The lattice parameter b and volume per atom of 13 crystals of space group Pm that contain nitrogen were computed with PBE in SIESTA. The table collects the results.

```
crystal	b (Å)	volume per atom (Å³)
In8Sb3N5	3.77	24.31
Al4SbAs2N	3.88	21.05
Ga4AsP2N	3.80	19.28
Al4AsP2N	3.74	18.62
GeSn2N4	3.37	15.57
HfGe2N4	3.24	14.38
Hf3Si2GeN8	3.22	14.17
Zr3Si3N8	3.21	13.63
Ta3Nb3C4N2	2.96	12.06
Sc6AlInN8	3.19	11.40
Si5GeN8	2.97	11.07
CrMo3CN3	2.86	9.80
Al2GaBN4	3.03	9.78
```

The largest lattice parameter b in the table is that of Al4SbAs2N, 3.88 Å. The smallest is that of CrMo3CN3, 2.86 Å. Crystals with a larger lattice parameter b mostly have a larger volume per atom as well. For Al2GaBN4 and Ta3Nb3C4N2 the order is not as expected. Al2GaBN4 has a larger lattice parameter b (3.03 Å against 2.96 Å) and a smaller volume per atom (9.78 Å³ against 12.06 Å³). For the 3 crystals that contain arsenic, the mean lattice parameter b is 3.81 Å, against 3.18 Å for the rest. Densities from PBE are usually slightly too low, because the volumes it gives are slightly larger than measured.